## Mercury-doped crystals that contain nitrogen: distance to the site's neighbours, change in volume per atom, maximum atomic spin moment and maximum gap near the Fermi level from calculation

The table lists the calculated distance to the site's neighbours, change in volume per atom, maximum atomic spin moment and maximum gap near the Fermi level of 6 mercury-doped crystals that contain nitrogen, obtained at the PBEsol level with VASP 6.6.1.

| crystal | crystal structure | defect | mean distance to neighbours (Å) | change in volume (%) | max. spin moment of an atom (μB) | max. gap near the Fermi level (eV) |
|---|---|---|---|---|---|---|
| InAlN2 | I-42d | Hg-doped, cell of 40 atoms | 2.23 | 2.513 | 0.1 | 0.7 |
| YAlN2 | R-3m | Hg-doped, cell of 28 atoms | 2.40 | -0.602 | 0.1 | 1.0 |
| Al2GaInN4 | Pm | Hg-doped, cell of 32 atoms | 2.26 | 2.443 | 0.1 | 1.6 |
| Al2GaN3 | P3m1 | Hg-doped, cell of 24 atoms | 2.19 | 3.358 | 0.2 | 1.6 |
| GaAlN2 | Pmc2_1 | Hg-doped, cell of 32 atoms | 2.22 | 2.572 | 0.2 | 2.2 |
| BN | wurtzite | Hg-doped, cell of 36 atoms | 2.00 | 8.033 | 0.2 | 4.1 |

The largest distance to the site's neighbours belonged to Hg-doped YAlN2 (2.40 Å), the smallest to Hg-doped BN (2.00 Å). Ranked by change in volume per atom, the crystals stood in exactly the opposite sequence to their ranking by distance to the site's neighbours.